Using GPAW and the PBE0@PBE method, we computed the minimum direct gaps for 14 crystals that contain germanium, and the table gathers them in one place. These calculations start from structures that had already been relaxed, using rev-vdW-DF2 rather than the method applied here. The mean atomic mass in the table is not a result of the calculations. It follows directly from the chemical formula.

```
crystal,mean atomic mass (u),minimum direct gap (eV)
Zn5Ge3O8 (Cm),42,1.9
GeSnO2 (P4mm),56,3.3
GeSn3O4 (Cm),62,3.1
GeSnS2 (Pmc2_1),64,2.2
Ge4Se3S (Pmm2),70,1.6
GeSnSeS (Pm),76,1.9
GePbO2 (P4mm),78,3.3
Ge2Sn2TeSeS2 (Pm),82,1.6
GeSnSe2 (Pmn2_1),87,1.7
Ge2Sn2TeSe3 (Pm),93,1.4
Ge3SnTe2Se2 (Pm),94,1.4
GePbSeS (Pm),98,1.2
GeBiSbSe4 (Cm),103,0.7
GeBi3SbTe7 (P3m1),143,1.1
```

On the whole, the mean atomic mass and the minimum direct gap move in opposite directions: where the mean atomic mass is higher, the minimum direct gap is usually smaller. The tendency does not hold everywhere. Compared with Zn5Ge3O8, GePbO2 has a higher mean atomic mass (78 u against 42 u) but a larger minimum direct gap (3.3 eV against 1.9 eV). If we separate the 4 crystals that contain oxygen from the rest, the mean minimum direct gap comes to 2.9 eV for that group and 1.5 eV for the others.